# Table of bulk modulus and longitudinal speed of sound for crystals of space group Cmcm

Here is a table of 11 crystals of space group Cmcm with their bulk modulus and longitudinal speed of sound, all calculated with PET-OMat-S in UPET.

| crystal | bulk modulus (GPa) | longitudinal speed of sound (km/s) |
|---|---|---|
| K4As3 | 16 | 3.36 |
| HfTi2AlN | 140 | 6.17 |
| Pt3Si2 | 203 | 4.61 |
| CoRu | 228 | 5.98 |
| Ge3Pb | 45 | 3.54 |
| K4Sb3 | 14 | 2.95 |
| MoSiGe | 176 | 6.94 |
| LaSi6 | 82 | 5.91 |
| Zr3VN | 121 | 5.37 |
| CoHS2 | 95 | 6.21 |
| K4Bi3 | 13 | 2.31 |

CoRu has the highest bulk modulus, at 228 GPa, while K4Bi3 has the lowest, at 13 GPa. On the whole, the longitudinal speed of sound rises along with the bulk modulus: where the bulk modulus is higher, the longitudinal speed of sound is usually higher too. Pt3Si2 goes against this. Its bulk modulus is higher than that of CoHS2 (203 GPa against 95 GPa), yet its longitudinal speed of sound is lower (4.61 km/s against 6.21 km/s).